Calculated values of Fermi velocity, density of states near the Fermi level and formation energy are given below for 9 crystals that contain molybdenum. All calculations were performed with r2SCAN in VASP 6.6.1.

```
crystal   structure  mean Fermi velocity (×10⁵ m/s)  DOS within 0.2 eV of the Fermi level (states/eV per atom)  formation energy (eV/atom)
AgMo3    Cu3Au type                           6.774                                                       0.56                       0.446
CuRhMo2        P4mm                           2.378                                                       1.17                       0.128
WMo            Imma                           7.550                                                       0.47                      −0.005
MoGe2        I4/mmm                           4.172                                                       0.16                      −0.103
TiMo           C2/m                           3.598                                                       1.06                       0.087
Co3Mo         P-6m2                           3.238                                                       0.99                       0.242
Mo2SiC         Pmm2                           4.044                                                       0.47                      −0.011
IrMo           R-3m                           6.623                                                       0.76                      −0.115
NbMo3          R-3m                           7.666                                                       0.46                      −0.079
```

In general, the density of states near the Fermi level is lower where the Fermi velocity is higher. One exception is given by WMo and MoGe2, with values of Fermi velocity of 7.550 ×10⁵ m/s and 4.172 ×10⁵ m/s and values of density of states near the Fermi level of 0.47 states/eV per atom and 0.16 states/eV per atom. Here the crystal with the higher Fermi velocity, WMo, has the higher density of states near the Fermi level. Against the tendency as well, a density of states near the Fermi level of 0.76 states/eV per atom is computed for IrMo, which is higher than the 0.47 states/eV per atom of Mo2SiC, although the Fermi velocity of IrMo (6.623 ×10⁵ m/s) is higher than that of Mo2SiC (4.044 ×10⁵ m/s). The highest density of states near the Fermi level in the table is found for CuRhMo2 (1.17 states/eV per atom), the lowest for MoGe2 (0.16 states/eV per atom).